Crystals that contain iron: net spin moment per atom, density of states near the Fermi level and degree of spin polarisation near the Fermi level

The numbers in this table are calculated, not measured: net spin moment per atom, density of states near the Fermi level and degree of spin polarisation near the Fermi level for 10 crystals that contain iron, from LDA runs in VASP.

| crystal | net moment per atom (μB) | DOS within 0.2 eV of the Fermi level (states/eV per atom) | degree of spin polarisation (%) |
|---|---|---|---|
| Mn3Fe3Si2 (P-6m2) | 0.705 | 1.53 | 10 |
| InFeO3 (P6_3/mmc) | 0.501 | 0.65 | 84 |
| YFe2CoH6 (Amm2) | 0.197 | 0.63 | 57 |
| Mn2Fe4CoNi (R3m) | 1.355 | 1.63 | 11 |
| FeB (Pnma) | 0.516 | 0.84 | 76 |
| Fe2Co2Pd (I4mm) | 1.747 | 0.81 | 33 |
| SrHfFe2O6 (P4/mmm) | 0.305 | 0.56 | 60 |
| FeCo5Pd2 (P3m1) | 1.345 | 1.02 | 32 |
| Fe2Si (P-3m1) | 0.631 | 0.69 | 32 |
| Mn3Fe3Sn2 (P-6m2) | 1.286 | 0.90 | 23 |

Of all crystals in the table, Mn2Fe4CoNi has the highest density of states near the Fermi level (1.63 states/eV per atom) and SrHfFe2O6 the lowest density of states near the Fermi level (0.56 states/eV per atom). Density of states near the Fermi level and degree of spin polarisation near the Fermi level tend to move in opposite directions here: where the density of states near the Fermi level is higher, the degree of spin polarisation near the Fermi level is mostly lower. Compare InFeO3 with SrHfFe2O6: density of states near the Fermi level is 0.65 states/eV per atom and 0.56 states/eV per atom, degree of spin polarisation near the Fermi level is 84 % and 60 %. So InFeO3 has the higher density of states near the Fermi level but the higher degree of spin polarisation near the Fermi level. FeB and YFe2CoH6 are another exception: FeB has the higher density of states near the Fermi level (0.84 states/eV per atom against 0.63 states/eV per atom), yet its degree of spin polarisation near the Fermi level is higher than that of YFe2CoH6 (76 % against 57 %). If we group the 3 crystals that contain manganese on their own, their density of states near the Fermi level averages 1.35 states/eV per atom. The others average 0.74 states/eV per atom.